**Crystals of space group R3m: minimum direct gap, mean nearest-neighbour distance and density**

Below you'll find 14 crystals of space group R3m with their minimum direct gap, mean nearest-neighbour distance and density. These are calculated values. The method was PBE, run in VASP.

| crystal | minimum direct gap (eV) | mean nearest-neighbour distance (Å) | density (g/cm³) |
|---|---|---|---|
| B5P4N | 0.905 | 1.850 | 2.99 |
| ScZnInO4 | 1.747 | 2.055 | 5.24 |
| B5Sb3As2 | 0.835 | 2.168 | 5.68 |
| BaHfO2F2 | 4.606 | 2.213 | 7.15 |
| Mg2AsF | 1.008 | 2.260 | 3.11 |
| AlAuAsCl | 0.897 | 2.313 | 5.36 |
| Al3Ga2As2P3 | 1.197 | 2.407 | 3.51 |
| Zn5TeSe2S2 | 0.239 | 2.428 | 4.82 |
| Ga3In4P7 | 0.515 | 2.459 | 4.37 |
| Zr2Co2SbP | 1.040 | 2.464 | 7.29 |
| LiCuIBr | 1.206 | 2.553 | 4.22 |
| CsLiBrCl | 4.213 | 2.998 | 3.41 |
| BaYbPCl | 1.380 | 3.000 | 5.16 |
| SnPb4Te4Se | 0.570 | 3.201 | 7.55 |

The minimum direct gap of BaHfO2F2 is the largest here, 4.606 eV. The minimum direct gap of Zn5TeSe2S2 is the smallest, 0.239 eV. I see no clear relation between minimum direct gap and density in this table. The minimum direct gap hardly differs between B5P4N and AlAuAsCl (0.905 eV and 0.897 eV). The density does: 2.99 g/cm³ for B5P4N, 5.36 g/cm³ for AlAuAsCl.